**Calculated electron affinity, surface energy and band gap for films that contain germanium**

Calculations with PBEsol in VASP give the electron affinity, surface energy and band gap of 15 films that contain germanium. The table collects the results.

| crystal | crystal structure | film | electron affinity (eV) | surface energy (J/m²) | band gap (eV) |
|---|---|---|---|---|---|
| Ca4SiGe(101) | P4/mmm | 16.4 Å | 2.289 | 0.54 | 0.56 |
| Li2GeO3(110) | Cmc2_1 | 14.3 Å | 2.630 | 0.92 | 3.40 |
| Sr2Ca2SiGe(100) | Pmn2_1 | 9.8 Å | 2.659 | 0.78 | 0.24 |
| Si2GeSnC2(010) | Cm | 3.4 Å | 3.751 | 0.94 | 1.30 |
| GeSn4Te4Se(11-20) | R3m | 4.3 Å | 3.870 | 0.27 | 0.65 |
| GeSnPbC(11-20) | R3m | 4.1 Å | 4.025 | 0.57 | 0.54 |
| GeSb2Se4(11-20) | R-3m | 3.9 Å | 4.054 | 0.06 | 1.17 |
| MgGeO3(100) | Pnma | 5.1 Å | 4.056 | 1.27 | 2.15 |
| GeTe(11-20) | R3m | 16.6 Å | 4.133 | 0.35 | 0.55 |
| GeSnTeSe(010) | Cm | 6.3 Å | 4.174 | 0.40 | 0.46 |
| CdGeAs2(110) | I-42d | 4.2 Å | 4.391 | 0.48 | 0.96 |
| Tl2FeGeTe4(100) | I-42m | 8.2 Å | 4.546 | 0.20 | 0.29 |
| SiGeN2O(010) | Cm | 6.0 Å | 4.702 | 1.94 | 1.90 |
| ZnGeO3(11-20) | R-3 | 10.0 Å | 5.474 | 1.28 | 1.86 |
| TiGeO4(100) | Pmn2_1 | 4.4 Å | 5.709 | 2.01 | 0.93 |

At the top of the range lies TiGeO4(100), with an electron affinity of 5.709 eV. At the bottom lies Ca4SiGe(101), with 2.289 eV. For these crystals, the electron affinity and the surface energy appear to be unrelated.